**Calculated formation energy and volume per atom for crystals that contain silicon**

The values in the table are computed ones: the formation energy and volume per atom of 14 crystals that contain silicon, from PBEsol runs in GPAW.

| crystal | structure | formation energy (eV/atom) | volume per atom (Å³) |
|---|---|---|---|
| SiGe2C | R3m | 0.467 | 15.388 |
| SiGe4SnC6 | Cm | 0.388 | 12.361 |
| Si3Pb2 | C2/m | 0.315 | 26.669 |
| Si5SnC2 | Cm | 0.202 | 15.095 |
| Si3GeC2 | Cc | 0.124 | 13.273 |
| Si3Ge | Fmm2 | 0.119 | 21.951 |
| Si3Ge5 | Pm | 0.033 | 21.769 |
| Si5SnC6 | Cm | -0.010 | 11.232 |
| Co3Si2 | P-6m2 | -0.393 | 11.606 |
| HfSi | NiAs type | -0.463 | 19.565 |
| ZrWSi | Ima2 | -0.470 | 16.311 |
| HfTaSiGe | Pm | -0.518 | 16.429 |
| Pt4Si3Ge | Cmc2_1 | -0.663 | 15.271 |
| SiO2 | fluorite | -1.685 | 7.892 |

Knowing the formation energy of a crystal in this table tells you little about its volume per atom. In the formation energy column the two ends are SiGe2C and SiO2: SiGe2C has the highest formation energy with 0.467 eV/atom, and SiO2 the lowest formation energy with -1.685 eV/atom. The 5 crystals that contain carbon have a mean formation energy of 0.234 eV/atom, the others one of -0.414 eV/atom.